Listed below are 18 crystals that contain tin together with their maximum atomic spin moment and density of states near the Fermi level. These values were obtained from r2SCAN calculations in VASP. Prior to these calculations, all structures were relaxed with PBE. It should be kept in mind that the mean atomic mass follows from the composition and was not calculated.

```
crystal              max. spin moment of an atom (μB)  DOS within 0.2 eV of the Fermi level (states/eV per atom)  mean atomic mass (u)
MnCu2SnS4 (I-42m)                                4.30                                                       0.03                  53.6
Mn3Ni3Sn2 (Pm)                                   3.77                                                       0.51                  72.3
MnSnBi (Fmmm)                                    3.70                                                       0.57                 127.5
MnSn2 (I4/mcm)                                   3.09                                                       0.57                  97.5
LaFe3Sn2 (P6/mmm)                                2.78                                                       0.68                  90.6
Fe3Sn (P6_3/mmc)                                 2.71                                                       0.54                  71.6
Fe3Mo3GeSn (Pm)                                  2.67                                                       0.55                  80.8
ScFe5Sn2C2 (I4/mmm)                              2.50                                                       0.65                  58.6
PrLuSn6 (P4/mmm)                                 2.19                                                       0.70                 128.5
FeCo2SnC (P4/mmm)                                2.00                                                       0.43                  60.9
VNi2Sn (Heusler)                                 1.84                                                       1.03                  71.8
CoNiCuSn (P2_1/m)                                1.71                                                       0.59                  75.0
VInSnC (P3m1)                                    1.69                                                       0.49                  74.1
Sr2RuSnO6 (P4/mmm)                               1.51                                                       0.21                  49.1
Co3SnC (Pm-3m)                                   1.02                                                       0.38                  61.5
CeTi2Sn2Sb (P4mm)                                1.02                                                       1.30                  99.2
AlCoRuSn (P4mm)                                  0.85                                                       0.29                  76.4
ZnCuSn2O6 (R3)                                   0.65                                                       0.46                  46.2
```

The largest maximum atomic spin moment in the table belongs to MnCu2SnS4 (4.30 μB). The smallest belongs to ZnCuSn2O6 (0.65 μB). The maximum atomic spin moment and the mean atomic mass of these crystals do not appear to be related in any clear way. Separating the 4 crystals that contain manganese from the rest gives mean maximum atomic spin moments of 3.71 μB and 1.80 μB, respectively.

It should be kept in mind that these calculations do not show whether every crystal listed can be made. Some are known only on paper.